# A table of mean nearest-neighbour distance and work function for films with (110) faces that contain tellurium

The table below lists the mean nearest-neighbour distance and work function of 6 films with (110) faces that contain tellurium, all calculated with PBEsol in Quantum ESPRESSO 7.5.

| crystal | crystal structure | film | mean nearest-neighbour distance (Å) | work function (eV) |
|---|---|---|---|---|
| Zr5Te4(110) | I4/m | 7.6 Å | 2.89 | 3.69 |
| InTe(110) | rock salt | 17.4 Å | 3.02 | 4.34 |
| ReTe2(110) | Pa-3 | 4.6 Å | 2.62 | 4.40 |
| TeSe(110) | P4/mmm | 8.6 Å | 2.78 | 4.48 |
| Hg3TeS2(110) | – | 12 Å, Te at the surface | 2.53 | 4.63 |
| Li2GaPTe(110) | P4/mmm | 5.0 Å | 2.53 | 5.00 |

The largest work function in the table belongs to Li2GaPTe(110) (5.00 eV). The smallest work function belongs to Zr5Te4(110) (3.69 eV). Crystals with a larger mean nearest-neighbour distance tend to have a smaller work function, though there are exceptions. Exceptions exist. Take InTe(110): its mean nearest-neighbour distance, 3.02 Å, is larger than that of Zr5Te4(110), 2.89 Å. Yet its work function, 4.34 eV, is larger than that of Zr5Te4(110), 3.69 eV.